# Calculated transverse speed of sound and shear modulus of crystals of space group P-43m

The table below lists the transverse speed of sound and shear modulus of 19 crystals of space group P-43m, which we calculate with LDA in GPAW.

| crystal | transverse speed of sound (km/s) | shear modulus (GPa) |
|---|---|---|
| Si3SnC4 | 5.78 | 153.13 |
| Ge5C3 | 4.10 | 98.87 |
| SiSn3C4 | 4.09 | 107.38 |
| Li4Zn4PN3 | 3.80 | 68.76 |
| Si3As4 | 3.15 | 43.49 |
| Ge7C | 3.08 | 53.24 |
| NbCu3S4 | 2.62 | 30.51 |
| Y3ScPt4Sb4 | 2.40 | 56.91 |
| In4SbP3 | 2.39 | 29.81 |
| Ga3InSb4 | 2.23 | 28.92 |
| In4SbAs3 | 2.11 | 25.73 |
| Cu3PSe4 | 2.09 | 24.81 |
| Mg4TeSe3 | 2.02 | 14.60 |
| Zn3HgSe4 | 1.99 | 25.56 |
| NbAg3S4 | 1.87 | 16.02 |
| Cu3SbTe4 | 1.75 | 22.75 |
| Cd3HgTe4 | 1.54 | 15.68 |
| Hg4TeS3 | 1.34 | 14.35 |
| Hg4Te3S | 1.28 | 13.40 |

The transverse speed of sound ranges from 1.28 km/s for Hg4Te3S to 5.78 km/s for Si3SnC4. The table shows a general tendency for the shear modulus to increase along with the transverse speed of sound, although not in every case. An exception is Mg4TeSe3: its transverse speed of sound of 2.02 km/s is higher than that of Cu3SbTe4 (1.75 km/s), while its shear modulus of 14.60 GPa is lower than that of Cu3SbTe4 (22.75 GPa). Splitting the table, we find a mean transverse speed of sound of 4.26 km/s for the 4 crystals that contain carbon and of 2.17 km/s for the rest.